Point defects in crystals that contain oxygen: maximum atomic spin moment and maximum gap near the Fermi level

The following data cover 11 point defects in crystals that contain oxygen. Their maximum atomic spin moment and maximum gap near the Fermi level were calculated with LDA+U, using VASP. Each structure had first been relaxed with r2SCAN.

| crystal | crystal structure | defect | max. spin moment of an atom (μB) | max. gap near the Fermi level (eV) |
|---|---|---|---|---|
| CaWO4 | I4_1/a | Ta-doped, cell of 24 atoms | 0.12 | 3.84 |
| SrBi2O6 | P-31m | Ti-doped, cell of 27 atoms | 0.12 | 1.31 |
| InCuO2 | R-3m | Zn-doped, cell of 28 atoms | 0.14 | 0.64 |
| GeO2 | P4_12_12 | Ag-doped, cell of 24 atoms | 0.17 | 1.61 |
| MgZn2O3 | P3m1 | N-doped, cell of 24 atoms | 0.48 | 1.32 |
| Cu2GeO4 | I4_1/amd | Si-doped, cell of 28 atoms | 0.65 | 0.81 |
| MgO | rock salt | Ni-doped, cell of 54 atoms | 1.69 | 3.48 |
| CaCu2O2 | I4_1/amd | 25% Co | 2.02 | 1.22 |
| SrTiO3 | cubic perovskite | Mn-doped, cell of 40 atoms | 2.89 | 1.26 |
| MnAl2O4 | spinel | Mn vacancy, cell of 27 atoms | 4.33 | 2.62 |
| MnCO3 | R-3c | Mn vacancy, cell of 39 atoms | 4.61 | 2.49 |

In this table the maximum atomic spin moment and the maximum gap near the Fermi level show no clear relation.